### Point defects in crystals that contain hafnium: density of states near the Fermi level and substitution energy

For 14 point defects in crystals that contain hafnium we computed the density of states near the Fermi level and substitution energy at the PBE level in CP2K 2026.2. The results are given in the following table.

| crystal | crystal structure | defect | DOS within 0.4 eV of the Fermi level (states/eV per atom) | substitution energy (eV) |
|---|---|---|---|---|
| HfMoC | P3m1 | N-doped, cell of 27 atoms | 0.53 | -1.3 |
| Hf2CS | R-3m | Br-doped, cell of 28 atoms | 0.32 | 2.4 |
| Hf6NiSb2 | P-62m | In-doped, cell of 27 atoms | 0.71 | 1.2 |
| Hf2TaNbN4 | P3m1 | W-doped, cell of 32 atoms | 0.25 | 2.1 |
| HfTa2C3 | P-3m1 | Mn-doped, cell of 24 atoms | 0.29 | 2.8 |
| ZrHfTiN3 | P3m1 | Na-doped, cell of 24 atoms | 0.33 | 2.1 |
| Zr2Hf2CN3 | R3m | Se-doped, cell of 32 atoms | 0.28 | 4.5 |
| ZrHf2TiSi4 | Pm | Bi-doped, cell of 32 atoms | 0.35 | 3.6 |
| ScHf3 | P6_3/mmc | Y-doped, cell of 24 atoms | 0.88 | 0.5 |
| HfC | P6_3/mmc | Al-doped, cell of 32 atoms | 0.13 | 3.0 |
| Hf3Ge2 | P4/mbm | Sn-doped, cell of 30 atoms | 0.64 | 1.4 |
| ZrHfAl4C5 | R3m | Hg-doped, cell of 33 atoms | 0.20 | 5.5 |
| Hf2TiNbN4 | P2/m | Ta-doped, cell of 32 atoms | 0.38 | 1.7 |
| Hf2S | P6_3/mmc | Br-doped, cell of 24 atoms | 0.50 | 2.7 |

The highest density of states near the Fermi level in the table belongs to Y-doped ScHf3 (0.88 states/eV per atom), and the lowest to Al-doped HfC (0.13 states/eV per atom). On the whole, the substitution energy goes down as the density of states near the Fermi level goes up: where the density of states near the Fermi level is higher, the substitution energy is mostly lower. One exception is Bi-doped ZrHf2TiSi4 compared with W-doped Hf2TaNbN4: Bi-doped ZrHf2TiSi4 has the higher density of states near the Fermi level of the two (0.35 states/eV per atom against 0.25 states/eV per atom), yet its substitution energy is higher (3.6 eV against 2.1 eV). Among the 6 crystals that contain carbon, the mean density of states near the Fermi level comes to 0.29 states/eV per atom. The other crystals reach a mean of 0.51 states/eV per atom.

For the defects, we take the neutral charge state and measure energies against the pure elements as the source and sink of atoms.